In this experiment 13 point defects in crystals that contain gallium were calculated with PBEsol in VASP, and their outward shift of the neighbours and maximum gap near the Fermi level are set out below.

```json
[
  {"crystal": "Al2GaIn2As5", "crystal structure": "R3m", "defect": "Al-on-In antisite (site 2 of 2), cell of 30 atoms", "mean outward shift of neighbours (Å)": -0.1, "max. gap near the Fermi level (eV)": 0.22},
  {"crystal": "InGaZnO4", "crystal structure": "R3m", "defect": "O vacancy (next to 1 Ga and 3 In), cell of 27 atoms", "mean outward shift of neighbours (Å)": 0.0, "max. gap near the Fermi level (eV)": 0.38},
  {"crystal": "GaInAs2", "crystal structure": "R3m", "defect": "As-on-Ga antisite, cell of 28 atoms", "mean outward shift of neighbours (Å)": 0.1, "max. gap near the Fermi level (eV)": 0.42},
  {"crystal": "CrGaO3", "crystal structure": "R3c", "defect": "O vacancy, cell of 39 atoms", "mean outward shift of neighbours (Å)": -0.1, "max. gap near the Fermi level (eV)": 0.57},
  {"crystal": "GaInP2", "crystal structure": "Pm", "defect": "Ga vacancy (site 3 of 3), cell of 23 atoms", "mean outward shift of neighbours (Å)": -0.2, "max. gap near the Fermi level (eV)": 0.58},
  {"crystal": "Ga3InN4", "crystal structure": "P3m1", "defect": "N vacancy (site 3 of 4), cell of 31 atoms", "mean outward shift of neighbours (Å)": 0.0, "max. gap near the Fermi level (eV)": 0.68},
  {"crystal": "Al2Ga3InN6", "crystal structure": "P3m1", "defect": "In-on-Ga antisite (site 1 of 3), cell of 36 atoms", "mean outward shift of neighbours (Å)": 0.2, "max. gap near the Fermi level (eV)": 0.92},
  {"crystal": "Ga5InN6", "crystal structure": "P3m1", "defect": "N vacancy (site 1 of 6), cell of 35 atoms", "mean outward shift of neighbours (Å)": -0.1, "max. gap near the Fermi level (eV)": 0.92},
  {"crystal": "GaAlP2", "crystal structure": "R3m", "defect": "P-on-Al antisite, cell of 28 atoms", "mean outward shift of neighbours (Å)": 0.0, "max. gap near the Fermi level (eV)": 1.05},
  {"crystal": "GaCuO2", "crystal structure": "P6_3/mmc", "defect": "Cu vacancy, cell of 31 atoms", "mean outward shift of neighbours (Å)": 0.0, "max. gap near the Fermi level (eV)": 1.36},
  {"crystal": "Sc2GaIn2N5", "crystal structure": "R3m", "defect": "Ga-on-In antisite (site 1 of 2), cell of 30 atoms", "mean outward shift of neighbours (Å)": -0.1, "max. gap near the Fermi level (eV)": 1.61},
  {"crystal": "AlGa2N3", "crystal structure": "Cmc2_1", "defect": "N vacancy (site 1 of 3), cell of 23 atoms", "mean outward shift of neighbours (Å)": -0.1, "max. gap near the Fermi level (eV)": 1.99},
  {"crystal": "AlGa3O6", "crystal structure": "R3", "defect": "Al-on-Ga antisite (site 3 of 3), cell of 40 atoms", "mean outward shift of neighbours (Å)": -0.1, "max. gap near the Fermi level (eV)": 3.35}
]
```

Whether the outward shift of the neighbours is high or low tells little about the maximum gap near the Fermi level of these crystals.